## Calculated mean nearest-neighbour distance, band gap and shear modulus for crystals of space group Imm2 that contain phosphorus

The table lists mean nearest-neighbour distance, band gap and shear modulus for 20 crystals of space group Imm2 that contain phosphorus. We compute every value with PBEsol, running the unnamed code.

```
crystal     mean nearest-neighbour distance (Å)  band gap (eV)  shear modulus (GPa)
In3Sb2P                                   2.643          0.000                23.38
In3SbAsP                                  2.639          0.000                25.05
Ga2SbAsP2                                 2.443          0.000                26.07
Ga3Bi2P                                   2.489          0.000                27.28
In5As4P                                   2.601          0.000                27.49
In3AsP2                                   2.558          0.218                30.34
In5AsP4                                   2.553          0.330                31.09
In5AsP3N                                  2.456          0.000                31.47
Al2In3P5                                  2.419          1.418                37.05
GaIn2P3                                   2.420          0.807                37.60
Ga2In3P5                                  2.416          0.853                38.79
AlGaInP3                                  2.398          1.418                41.98
Al5As2P3                                  2.384          1.196                43.20
Al5AsP4                                   2.376          1.298                44.44
Al2Ga2InP5                                2.383          1.322                44.65
Ga5As4P                                   2.413          0.657                45.09
AuSi2P3                                   2.260          0.000                45.86
Al5AsP3N                                  2.256          1.177                48.39
Ga5AsP3N                                  2.267          0.460                54.14
TaNbAsP                                   2.539          0.000               110.54
```

When the mean nearest-neighbour distance goes up, the shear modulus mostly goes down. One exception shows up with TaNbAsP and AlGaInP3: TaNbAsP has the larger mean nearest-neighbour distance (2.539 Å against 2.398 Å), and still its shear modulus is higher, 110.54 GPa against 41.98 GPa. For In5AsP4 we find a mean nearest-neighbour distance of 2.553 Å and a shear modulus of 31.09 GPa. For TaNbAsP the mean nearest-neighbour distance is about the same, 2.539 Å, but the shear modulus is clearly different, 110.54 GPa. With PBEsol, we usually get band gaps smaller than the measured values.